For 6 crystals that contain calcium, the effective electron mass and effective hole mass were calculated in SIESTA 5.4.2 with vdW-DF-cx. The results are tabulated here. Geometries come from an earlier relaxation with PBE. Mean atomic mass is taken from the formula, not from the calculations.

```
crystal     structure  mean atomic mass (u)  electron mass (mₑ)  hole mass (mₑ)
CaGa2Si2O8      P-3c1                 27.98                0.45           2.734
CaSc2ZrO6         R32                 31.72                0.72           0.814
CaSc2HfO6         R32                 40.45                0.54           0.785
Sr2CaHf2O7       I4mm                 57.02                0.50           1.367
Sr2CaTi2O7       I4mm                 35.25                0.59           1.329
Sr2CaZr2O7       I4mm                 42.48                0.52           1.367
```

A larger effective hole mass mostly goes with a smaller effective electron mass in this table. CaSc2ZrO6 has a larger effective hole mass than CaSc2HfO6 (0.814 mₑ against 0.785 mₑ). Its effective electron mass is nevertheless larger: 0.72 mₑ against 0.54 mₑ. Down the group, in the series Sr2CaTi2O7 0.59 mₑ, Sr2CaZr2O7 0.52 mₑ, Sr2CaHf2O7 0.50 mₑ, the effective electron mass decreases step by step.